The 20 crystals of two elements in this table are compared by cohesive energies. The calculations used LDA and were run in the unnamed plane-wave code. The mean atomic mass follows from the formula of each crystal and therefore does not depend on the calculations.

| crystal | structure | cohesive energy (eV/atom) | mean atomic mass (u) |
|---|---|---|---|
| WB | Cmcm | 9.1 | 97 |
| TaN | Fm-3m | 9.0 | 97 |
| ZrRu | CsCl type | 8.7 | 96 |
| AlIr | CsCl type | 7.6 | 110 |
| LuN | rock salt | 7.5 | 94 |
| WP2 | C2/m | 6.8 | 82 |
| WSe2 | P-6m2 | 6.3 | 114 |
| LuSi | Cmcm | 6.0 | 102 |
| ScPd3 | Pm-3m | 5.9 | 91 |
| NiO2 | R-3m | 5.5 | 30 |
| TeO2 | P2_12_12_1 | 4.9 | 53 |
| YGa2 | AlB2 type | 4.7 | 76 |
| Ge3Si | I4/mmm | 4.4 | 61 |
| SnGe3 | I4/mmm | 4.2 | 84 |
| GaAs | Pa-3 | 3.9 | 72 |
| SnSb | Fm-3m | 3.8 | 120 |
| ZnS | P6_3mc | 3.7 | 49 |
| SnCl | P6_3mc | 3.6 | 77 |
| BiTe | Fm-3m | 3.5 | 168 |
| CdSe | Fm-3m | 3.0 | 96 |

The cohesive energy is highest for WB (9.1 eV/atom) and lowest for CdSe (3.0 eV/atom). Here the mean atomic mass and the cohesive energy do not vary together in any recognizable way. Compare WB and CdSe. Their mean atomic masses, 97 u and 96 u, are close, while their cohesive energies, 9.1 eV/atom and 3.0 eV/atom, differ markedly.